Listed here are 7 crystals of space group I4mm with their density and maximum zone-centre phonon frequency without LO shift, calculated at the PET-OMAD-S level using UPET 0.3.1.

```
crystal    density (g/cm³)  max. phonon at Γ, no LO shift (cm⁻¹)
WSiSe5               3.623                                   285
TaVSe5               4.144                                   309
YScGaN3              5.663                                   609
In6BAs2P5            5.832                                   846
VSiGe                6.287                                   339
Zr2NbCN2             7.507                                   612
ZrHfSiN3             8.904                                   665
```

- The density ranges from 3.623 g/cm³ for WSiSe5 to 8.904 g/cm³ for ZrHfSiN3.
- A higher density usually goes together with a higher maximum zone-centre phonon frequency without LO shift in this table.
- Zr2NbCN2 does not fit this tendency: its density is higher than that of In6BAs2P5 (7.507 g/cm³ against 5.832 g/cm³), yet its maximum zone-centre phonon frequency without LO shift is lower (612 cm⁻¹ against 846 cm⁻¹).